## Table of band gap, formation energy, lattice parameter a and lattice parameter b for crystals of space group P2_12_12_1 that contain selenium

The values below are band gap, formation energy, lattice parameter a and lattice parameter b of 6 crystals of space group P2_12_12_1 that contain selenium, computed with PBEsol as implemented in VASP 6.6.1.

```
crystal,band gap (eV),formation energy (eV/atom),a (Å),b (Å)
ScAgSe2,0.56,-1.0774,3.9731,6.5591
LuAgSe2,0.99,-1.1377,4.1316,6.6053
YAgSe2,1.02,-1.2105,4.2228,6.6135
Ag2Se,0.00,-0.0529,4.5041,6.9166
LaAgSe2,1.60,-1.2408,4.5723,6.5886
NbSe2F,0.53,-1.1413,5.4996,6.7513
```

Of all entries, LaAgSe2 has the largest band gap, 1.60 eV, and Ag2Se the smallest, 0.00 eV. The formation energy generally runs against the band gap: a larger band gap mostly comes with a lower formation energy. ScAgSe2 has a larger band gap than NbSe2F (0.56 eV against 0.53 eV), yet its formation energy is higher: −1.0774 eV/atom against −1.1413 eV/atom. The series ScAgSe2 0.56 eV, YAgSe2 1.02 eV, LaAgSe2 1.60 eV changes only one element, down its group, and the band gap increases each time.